# Values of minimum optical phonon frequency and mean nearest-neighbour distance in crystals that contain platinum

The table lists the minimum optical phonon frequency and mean nearest-neighbour distance of 8 crystals that contain platinum. All values come from calculations with SevenNet-0 in SevenNet.

| crystal | structure | min. optical phonon at Γ (cm⁻¹) | mean nearest-neighbour distance (Å) |
|---|---|---|---|
| PtWGe | P-62m | -116 | 2.5477 |
| HfAu7Pt | Imm2 | 42 | 2.8131 |
| Hf3Pt2Si3 | Cmcm | 40 | 2.5359 |
| Fe2NiPt | Pmmm | 83 | 2.5014 |
| Ni3PtSi2 | P-3m1 | 89 | 2.3859 |
| CoNiPtSi6 | P3m1 | 35 | 2.3167 |
| Y2PtSnO6 | R-3 | -58 | 2.1466 |
| Fe2Co2Ni3Pt | Pmm2 | 78 | 2.4953 |

- The table places HfAu7Pt at the top in mean nearest-neighbour distance with 2.8131 Å and Y2PtSnO6 at the bottom with 2.1466 Å.
- The table reveals no clear link between the mean nearest-neighbour distance and the minimum optical phonon frequency.
- PtWGe and Hf3Pt2Si3 have nearly the same mean nearest-neighbour distance (2.5477 Å and 2.5359 Å) but clearly different minimum optical phonon frequencies (-116 cm⁻¹ and 40 cm⁻¹).

In the phonon table, a minus sign denotes an imaginary frequency. The presence of one means that the structure does not remain stable in this form.